Computed density of states near the Fermi level, distance to the site's neighbours and change in volume per atom of point defects in crystals that contain titanium

This page collects 7 point defects in crystals that contain titanium together with their density of states near the Fermi level, distance to the site's neighbours and change in volume per atom, which we calculated with PBEsol using Quantum ESPRESSO.

```
crystal    crystal structure                      defect  DOS within 0.4 eV of the Fermi level (states/eV per atom)  mean distance to neighbours (Å)  change in volume (%)
Ti3Ta5C4                P3m1                    16.7% Zr                                                        0.6                            2.298                   1.9
Ti4CN3                  Pmmm                     16.7% O                                                        0.4                            2.195                   0.6
Ti5C2N3                 R-3m                       25% B                                                        0.3                            2.190                   1.2
TiOs               CsCl type  Au-doped, cell of 32 atoms                                                        0.3                            2.704                   0.8
TiH2                  I4/mmm                     12.5% O                                                        0.3                            2.116                   6.4
Hf2Ti2WC5                R3m                       20% B                                                        0.3                            2.302                   2.1
Hf3TiC4                 Pmmm  Ta-doped, cell of 32 atoms                                                        0.2                            2.247                   0.4
```

No clear trend links the density of states near the Fermi level to the change in volume per atom in the data shown here. The change in volume per atom ranges from 0.4 % for Ta-doped Hf3TiC4 up to 6.4 % for TiH2 with 12.5% O.